**Density, maximum zone-centre phonon frequency without LO shift and volume per atom calculated for crystals of two elements**

The following table gives density, maximum zone-centre phonon frequency without LO shift and volume per atom for 19 crystals of two elements. The values were obtained with AM05, as implemented in VASP 6.6.1.

```
crystal               density (g/cm³)  max. phonon at Γ, no LO shift (cm⁻¹)  volume per atom (Å³)
PtAs (NiAs type)                 12.8                                   195                 17.47
ZrNi3 (Cu3Au type)                8.8                                   253                 12.59
ZrN (rock salt)                   7.4                                   501                 11.77
CoSi (P2_13)                      6.9                                   447                 10.48
YCu (CsCl type)                   6.3                                   147                 20.24
Cu2O (Pn-3m)                      6.2                                   647                 12.67
CdTe (zinc blende)                5.7                                   138                 34.66
TiC (rock salt)                   5.0                                   547                  9.88
YP (rock salt)                    4.5                                   255                 21.99
Al3Co (Cu3Au type)                4.4                                   414                 13.30
SiGe2 (C2/m)                      4.4                                   460                 22.05
SrF2 (fluorite)                   4.3                                   276                 16.29
MgO2 (Pa-3)                       3.3                                   914                  9.50
SiC (zinc blende)                 3.2                                   789                 10.33
Mg2Ge (antifluorite)              3.1                                   254                 21.62
Si7Ge (Pmm2)                      2.7                                   501                 20.43
B6P (R-3m)                        2.6                                  1060                  8.67
Be2C (antifluorite)               2.5                                   713                  6.70
KCl (rock salt)                   1.9                                   123                 32.03
```

Crystals with a higher maximum zone-centre phonon frequency without LO shift mostly have a smaller volume per atom. SiGe2 does not follow this tendency: its maximum zone-centre phonon frequency without LO shift is higher than that of ZrNi3 (460 cm⁻¹ compared with 253 cm⁻¹), yet its volume per atom is larger (22.05 Å³ compared with 12.59 Å³). In this set, KCl has the lowest maximum zone-centre phonon frequency without LO shift, 123 cm⁻¹, and B6P the highest, 1060 cm⁻¹.